This table collects PET-MAD-S 1.6+D3(BJ) results for the maximum zone-centre phonon frequency without LO shift, Poisson's ratio and shear modulus of 10 crystals that contain selenium. I performed the calculations with UPET.

| crystal | structure | max. phonon at Γ, no LO shift (cm⁻¹) | Poisson's ratio | shear modulus (GPa) |
|---|---|---|---|---|
| ZnHgTeSe | R3m | 180.34 | 0.34 | 17.3 |
| Mo2TeSe3 | Pmc2_1 | 336.32 | 0.18 | 34.4 |
| Mo2TeSe3 | Imm2 | 348.39 | 0.18 | 32.9 |
| W2MoSe2S4 | Cm | 421.89 | 0.23 | 36.1 |
| TiPt2Se4S2 | Cm | 350.02 | 0.26 | 22.2 |
| Sn3Se2S4 | C2/m | 330.63 | 0.27 | 20.1 |
| Sb2SeSI2 | Pmn2_1 | 317.79 | 0.27 | 11.1 |
| In4Se3S | Pmn2_1 | 282.98 | 0.28 | 15.3 |
| Sn2Se3S | C2/m | 303.13 | 0.27 | 19.7 |
| GeSeS | C2/m | 358.24 | 0.29 | 20.4 |

- I observe a tendency for the shear modulus to decrease as the Poisson's ratio increases, with some exceptions.
- An exception: GeSeS has a higher Poisson's ratio than Sb2SeSI2 (0.29 against 0.27), yet its shear modulus of 20.4 GPa is higher than the 11.1 GPa of Sb2SeSI2.
- The mean Poisson's ratio is 0.20 for the 3 crystals that contain molybdenum and 0.28 for those that do not.